### Molybdenum-doped crystals: change in volume per atom and distance to the site's neighbours

For 8 molybdenum-doped crystals, the change in volume per atom and distance to the site's neighbours were calculated with SevenNet-0, using SevenNet 0.13.0. The results are given in the following table.

| crystal | crystal structure | defect | change in volume (%) | mean distance to neighbours (Å) |
|---|---|---|---|---|
| TaNbO5 | Pm | Mo-doped, cell of 28 atoms | 0.083 | 1.989 |
| TaBO4 | I4_1/amd | Mo-doped, cell of 36 atoms | 0.556 | 2.093 |
| NbWC | P3m1 | Mo-doped, cell of 27 atoms | −0.016 | 2.162 |
| In2O3 | R-3c | Mo-doped, cell of 30 atoms | −0.349 | 2.176 |
| TaNb5N6 | Cm | Mo-doped, cell of 36 atoms | −0.143 | 2.252 |
| Hf2CN | C2/m | Mo-doped, cell of 32 atoms | −0.733 | 2.303 |
| V | bcc | Mo-doped, cell of 32 atoms | 0.503 | 2.632 |
| CrAl2Fe | P4/mmm | Mo-doped, cell of 32 atoms | 1.480 | 2.794 |

No clear relation between the distance to the site's neighbours and the change in volume per atom was evident in this table.